**A table of outward shift of the neighbours and maximum shift of a host atom for platinum vacancies**

Below are the outward shift of the neighbours and maximum shift of a host atom of 14 platinum vacancies. All values were calculated with PBE+D3(BJ) in VASP.

| crystal | crystal structure | defect | mean outward shift of neighbours (Å) | max. shift of a host atom (Å) |
|---|---|---|---|---|
| HfPtS4 | P2/m | Pt vacancy, +1.6% biaxial strain in the (100) plane, cell of 23 atoms | 0.11 | 0.32 |
| TiPt2Se6 | P-3m1 | Pt vacancy, cell of 35 atoms | -0.13 | 0.50 |
| PtSe2 | CdI2 type | Pt vacancy, −1.5% biaxial strain in the (0001) plane, cell of 26 atoms | -0.02 | 0.04 |
| PtSnS4 | P3m1 | Pt vacancy, cell of 23 atoms | 0.14 | 1.17 |
| Pt4Te3Se4S | P3m1 | Pt vacancy (next to 6 Te), cell of 35 atoms | -0.10 | 0.12 |
| PtTe2 | CdI2 type | Pt vacancy, cell of 26 atoms | 0.08 | 0.09 |
| TaPt3Se7S | P3m1 | Pt vacancy (site 2 of 3), cell of 35 atoms | 0.00 | 0.09 |
| PtS2 | CdI2 type | Pt vacancy, cell of 26 atoms | 0.18 | 0.44 |
| Pt3TeSe5 | P3m1 | Pt vacancy (site 2 of 3), cell of 35 atoms | 0.08 | 0.17 |
| Pt3Te2Se3S | P3m1 | Pt vacancy (next to 6 Se), cell of 35 atoms | 0.13 | 0.18 |
| PtSeS | P3m1 | Pt vacancy, cell of 26 atoms | 0.13 | 0.47 |
| TiPtSe4 | P-3m1 | Pt vacancy, cell of 23 atoms | -0.18 | 0.51 |
| Pt4Se5S3 | P3m1 | Pt vacancy (site 2 of 4), cell of 35 atoms | 0.10 | 0.21 |
| Pt5Se6S4 | Cm | Pt vacancy (site 1 of 5), cell of 29 atoms | -0.07 | 0.44 |

For these crystals, knowing the outward shift of the neighbours says little about the maximum shift of a host atom. The 4 crystals that contain tellurium have a mean maximum shift of a host atom of 0.14 Å, while the others have one of 0.42 Å. The maximum shift of a host atom of the Pt vacancy in PtSnS4, 1.17 Å, is the largest value in the table, and that of the Pt vacancy in PtSe2, 0.04 Å, is the smallest.